**Exercise: work function and density of states near the Fermi level of films with (11-20) faces**

This exercise uses calculated data for 19 films with (11-20) faces. The table gives work function and density of states near the Fermi level, obtained with r2SCAN in VASP 6.6.1. Before these calculations, all structures had been relaxed with PBEsol.

```
crystal            crystal structure                    film  work function (eV)  DOS within 0.2 eV of the Fermi level (states/eV per atom)
Sr2N(11-20)                     R-3m                   9.5 Å               2.178                                                        0.4
Zr(11-20)                          –  8 Å, Zr at the surface               3.070                                                        1.0
SrPdAs(11-20)               P6_3/mmc                   8.5 Å               3.744                                                        0.8
TaMoN2(11-20)                   P3m1                   7.7 Å               3.832                                                        0.4
TaNb3N4(11-20)                 P-6m2                   5.9 Å               3.860                                                        0.6
ZrAs(11-20)                 P6_3/mmc                   5.7 Å               3.951                                                        0.4
HfMoN2(11-20)                  P-6m2                   8.9 Å               3.970                                                        0.6
In2Bi(11-20)                   P-6m2                  10.9 Å               4.081                                                        0.4
HfAs(11-20)                 P6_3/mmc                   7.5 Å               4.112                                                        0.5
NbN(11-20)                   WC type                   7.3 Å               4.139                                                        0.5
CuAg(11-20)                     P3m1                   8.2 Å               4.195                                                        0.3
Al3Co(11-20)                    R-3m                   4.2 Å               4.213                                                        0.4
Al6Ni(11-20)                    R-3m                   5.6 Å               4.257                                                        0.4
HfTiSi2(11-20)                  R-3m                   7.6 Å               4.305                                                        0.8
MoP(11-20)                  P6_3/mmc                   4.8 Å               4.470                                                        0.6
Nb2CoCuSn2(11-20)               P3m1                   8.7 Å               4.501                                                        0.7
Re(11-20)                        hcp                  12.4 Å               4.540                                                        0.8
TaN(11-20)                   WC type                   7.3 Å               4.565                                                        0.5
PdS(11-20)                 NiAs type                   9.0 Å               5.183                                                        0.5
```

The work function ranges from 2.178 eV for Sr2N(11-20) to 5.183 eV for PdS(11-20). So PdS(11-20) has the largest value, and Sr2N(11-20) has the smallest. Now we compare the work function with the density of states near the Fermi level. In this table, no clear relation between them can be seen. Compare Al6Ni(11-20) and HfTiSi2(11-20). Their work functions are nearly equal, 4.257 eV and 4.305 eV. Their densities of states near the Fermi level differ clearly, 0.4 states/eV per atom against 0.8 states/eV per atom.